Crystals of space group R3: bulk modulus, lattice parameter c and birefringence

Calculated bulk modulus, lattice parameter c and birefringence of 11 crystals of space group R3. Method LDA, program VASP 6.6.1.

```
crystal    bulk modulus (GPa)    c (Å)  birefringence, extraordinary less ordinary index
ScAlBi2O6              138.42  13.6286                                           -0.0668
Al3InO6                228.25  13.2089                                           -0.0281
YSc2InO6               178.16  14.2435                                           -0.0829
AlGa2InO6              222.07  13.4552                                           -0.0295
MgZnSi2O6              219.41  13.5406                                            0.0000
AlIn3O6                192.06  13.9281                                           -0.0594
MgZnGe2O6              196.94  13.6643                                           -0.0634
SnPbBi2O6               83.43  14.6685                                           -0.1039
LuAl2GaO6              212.05  13.2392                                           -0.0533
Mg2SiGeO6              203.91  13.4878                                           -0.0748
MgZnSn2O6              171.81  13.9252                                           -0.0784
```

Bulk modulus is highest for Al3InO6 (228.25 GPa) and lowest for SnPbBi2O6 (83.43 GPa). Mostly, a crystal with a higher birefringence also has a higher bulk modulus. Against the trend, ScAlBi2O6 has a higher birefringence than YSc2InO6, -0.0668 against -0.0829, while its bulk modulus of 138.42 GPa is lower than the 178.16 GPa of YSc2InO6.